## Crystals of space group I4_1/a: lattice parameter a, band gap, formation energy and density

The table lists the lattice parameter a, band gap, formation energy and density of 7 crystals of space group I4_1/a. All values were calculated with r2SCAN in GPAW.

| crystal | a (Å) | band gap (eV) | formation energy (eV/atom) | density (g/cm³) |
|---|---|---|---|---|
| CaZnF4 | 5.26 | 6.023 | -3.39 | 4.0 |
| BaMoO4 | 5.61 | 4.539 | -2.77 | 4.9 |
| BaMoS4 | 6.49 | 1.275 | -1.22 | 3.5 |
| BaMoSe4 | 6.74 | 0.786 | -1.00 | 4.7 |
| AuSn4 | 6.34 | 0.000 | 0.08 | 8.5 |
| AuSb4 | 6.16 | 0.000 | 0.18 | 7.8 |
| HfV2H4 | 5.40 | 0.000 | -0.35 | 8.3 |

In the series BaMoO4 4.539 eV, BaMoS4 1.275 eV, BaMoSe4 0.786 eV, one element moves down its group. The band gap falls at each step. In this table, the formation energy mostly falls as the band gap rises. A few crystals may depart from this.